**The formation energy, maximum zone-centre phonon frequency without LO shift, Poisson's ratio and shear modulus of crystals of three elements**

For 6 crystals of three elements, the formation energy, maximum zone-centre phonon frequency without LO shift, Poisson's ratio and shear modulus were calculated with MACE-MPA-0 using MACE and are given below.

| crystal | structure | formation energy (eV/atom) | max. phonon at Γ, no LO shift (cm⁻¹) | Poisson's ratio | shear modulus (GPa) |
|---|---|---|---|---|---|
| TaNb2Al9 | Immm | -0.4088 | 371 | 0.208 | 116 |
| Mn2ZnAl | P4/mmm | -0.1461 | 304 | 0.267 | 73 |
| Co2NiCu | Cm | 0.0772 | 263 | 0.294 | 90 |
| In4As3P | I-42m | -0.2472 | 296 | 0.324 | 23 |
| Al4CuRh | C2/m | -0.4196 | 370 | 0.341 | 47 |
| NiCu5Sn2 | Pmm2 | -0.0271 | 202 | 0.348 | 40 |

NiCu5Sn2 has the highest Poisson's ratio in the table at 0.348, while TaNb2Al9 has the lowest at 0.208. In most cases, the shear modulus is lower where the Poisson's ratio is higher. Co2NiCu departs from this trend: its Poisson's ratio of 0.294 exceeds the 0.267 of Mn2ZnAl, yet its shear modulus of 90 GPa is higher than the 73 GPa of Mn2ZnAl. For the 3 crystals that contain copper, the Poisson's ratio averages 0.328, compared with 0.266 for the rest.